### Table of electronic permittivity, isotopically pure lattice thermal conductivity at 300 K, elastic constant C11 and elastic constant C33 for crystals that contain cadmium

Below are 8 crystals that contain cadmium with their electronic permittivity, isotopically pure lattice thermal conductivity at 300 K, elastic constant C11 and elastic constant C33. The values come from PBEsol calculations run in VASP.

| crystal | structure | electronic relative permittivity | lattice thermal conductivity at 300 K, single isotopes (W/(m K)) | C11 (GPa) | C33 (GPa) |
|---|---|---|---|---|---|
| MgCdSe2 | I-42d | 5.9 | 5.2 | 60.71 | 62.4 |
| Zn3CdSeS3 | R3m | 6.5 | 12.6 | 114.40 | 119.7 |
| MgCdS2 | I-42d | 5.0 | 8.3 | 71.88 | 74.1 |
| MgCdTe2 | I-42d | 6.9 | 4.6 | 48.72 | 49.4 |
| Mg2Zn2CdTe5 | I-4m2 | 7.6 | 5.6 | 68.30 | 57.5 |
| Al2CdSe4 | I-4 | 6.5 | 4.5 | 53.65 | 52.3 |
| CdGeO3 | R-3 | 4.7 | 7.9 | 304.95 | 227.1 |
| MgCdTe2 | P-4m2 | 7.0 | 5.1 | 60.21 | 47.9 |

Among these crystals, Mg2Zn2CdTe5 has the highest electronic permittivity (7.6) and CdGeO3 the lowest electronic permittivity (4.7). In most pairs of crystals, the one with the higher electronic permittivity has the lower elastic constant C33. Mg2Zn2CdTe5 and MgCdTe2 (I-42d) go against this. Although Mg2Zn2CdTe5 has the higher electronic permittivity of the two (7.6 and 6.9), its elastic constant C33 of 57.5 GPa is higher than the 49.4 GPa of MgCdTe2 (I-42d). Replacing one element by the next one down its group raises the electronic permittivity each time: MgCdS2 5.0, MgCdSe2 5.9, MgCdTe2 (I-42d) 6.9.